Table of distance to the site's neighbours and density of states near the Fermi level for point defects in crystals that contain bismuth

We calculate the distance to the site's neighbours and density of states near the Fermi level of 6 point defects in crystals that contain bismuth with PBEsol, using GPAW 26.7.0, and collect the results below.

```json
[
  {"crystal": "RuBiO3", "crystal structure": "R3c", "defect": "25% Pd", "mean distance to neighbours (Å)": 2.162, "DOS within 0.4 eV of the Fermi level (states/eV per atom)": 0.540},
  {"crystal": "LuPtBi", "crystal structure": "half-Heusler", "defect": "12.5% Ni", "mean distance to neighbours (Å)": 2.783, "DOS within 0.4 eV of the Fermi level (states/eV per atom)": 0.095},
  {"crystal": "In2BiAs", "crystal structure": "–", "defect": "25% Se, sheet", "mean distance to neighbours (Å)": 2.836, "DOS within 0.4 eV of the Fermi level (states/eV per atom)": 0.243},
  {"crystal": "Cu2AuBi3", "crystal structure": "P-3m1", "defect": "25% Li", "mean distance to neighbours (Å)": 2.861, "DOS within 0.4 eV of the Fermi level (states/eV per atom)": 0.443},
  {"crystal": "AlGaBiAs", "crystal structure": "R3m", "defect": "Pb-doped, cell of 28 atoms", "mean distance to neighbours (Å)": 2.883, "DOS within 0.4 eV of the Fermi level (states/eV per atom)": 0.156},
  {"crystal": "InBi", "crystal structure": "P4/nmm", "defect": "25% Sn", "mean distance to neighbours (Å)": 3.190, "DOS within 0.4 eV of the Fermi level (states/eV per atom)": 0.442}
]
```

InBi with 25% Sn tops the table in distance to the site's neighbours with 3.190 Å. RuBiO3 with 25% Pd sits at the bottom with 2.162 Å. The distance to the site's neighbours gives no useful indication of the density of states near the Fermi level here.